Here we list band gap, effective hole mass, volume per atom and effective electron mass for 12 crystals that contain cadmium. The calculations used r2SCAN+D4 and were run in the unnamed plane-wave code.

| crystal | structure | band gap (eV) | hole mass (mₑ) | volume per atom (Å³) | electron mass (mₑ) |
|---|---|---|---|---|---|
| Mg2CdHg2Te5 | C222 | 1.1 | 0.2 | 34.307 | 0.102 |
| MgZnCd2Te4 | Pm | 1.6 | 0.3 | 32.727 | 0.128 |
| Mg4ZnCdSe6 | P3m1 | 2.1 | 0.5 | 25.853 | 0.186 |
| Cd5SeS4 | R3m | 1.2 | 0.4 | 25.754 | 0.140 |
| Mg3Zn2CdSe6 | P3m1 | 1.9 | 0.5 | 25.249 | 0.162 |
| Zn4Cd4TeSe3S4 | Pm | 1.0 | 0.3 | 24.356 | 0.138 |
| MgZn4CdSe6 | P3m1 | 1.7 | 0.4 | 24.011 | 0.140 |
| Mg3Zn2CdSe3S3 | P31m | 2.4 | 0.4 | 23.439 | 0.182 |
| MgZnCd2S4 | Pm | 2.3 | 0.5 | 22.949 | 0.205 |
| Zn2Cd2SeS3 | R3m | 1.6 | 0.4 | 22.946 | 0.159 |
| ZnGa2CdCu2S6 | P1 | 0.9 | 0.5 | 19.543 | 0.168 |
| SrCd2O3 | Immm | 0.5 | 1.1 | 14.792 | 0.237 |

The effective electron mass is largest for SrCd2O3 and smallest for Mg2CdHg2Te5. The values are 0.237 mₑ and 0.102 mₑ. In most cases, the effective hole mass is larger where the effective electron mass is larger. This is a tendency, not a rule.

Mg3Zn2CdSe3S3 is an exception. Its effective electron mass is larger than that of Mg3Zn2CdSe6 (0.182 mₑ against 0.162 mₑ). Yet its effective hole mass is smaller: 0.4 mₑ against 0.5 mₑ. Of the crystals listed, 3 contain tellurium. On average their effective electron mass is 0.123 mₑ. The other crystals average 0.175 mₑ.